## Young's modulus, elastic constant C11 and formation energy for a set of crystals of space group P-3m1

For each of 9 crystals of space group P-3m1, the table lists the Young's modulus, elastic constant C11 and formation energy. These are computed values, obtained with SevenNet-l3i5 as implemented in SevenNet.

| crystal | Young's modulus (GPa) | C11 (GPa) | formation energy (eV/atom) |
|---|---|---|---|
| Zr2TaC2N | 336.71 | 422.6 | -1.139 |
| Co3Ni2Pd | 213.59 | 385.8 | 0.009 |
| Sr3HfNb2O9 | 181.25 | 254.5 | -2.932 |
| Al2PbC2 | 107.28 | 230.9 | 0.366 |
| LuGa2BiO6 | 157.84 | 218.1 | -2.107 |
| CoPt2Si6 | 57.77 | 176.6 | -0.474 |
| Cu2HgSiO4 | 53.92 | 165.9 | -0.628 |
| Al3CuPt | 89.62 | 163.2 | -0.642 |
| Cs4PtRuF12 | 16.80 | 35.7 | -2.307 |

On the whole, a higher Young's modulus goes together with a higher elastic constant C11 in this table. Compare LuGa2BiO6 with Al2PbC2. The Young's modulus of LuGa2BiO6 is higher (157.84 GPa against 107.28 GPa), while its elastic constant C11 is lower (218.1 GPa against 230.9 GPa), contrary to the tendency. Averaged over the 3 crystals that contain platinum, the elastic constant C11 is 125.2 GPa. The remaining crystals give a mean of 279.6 GPa.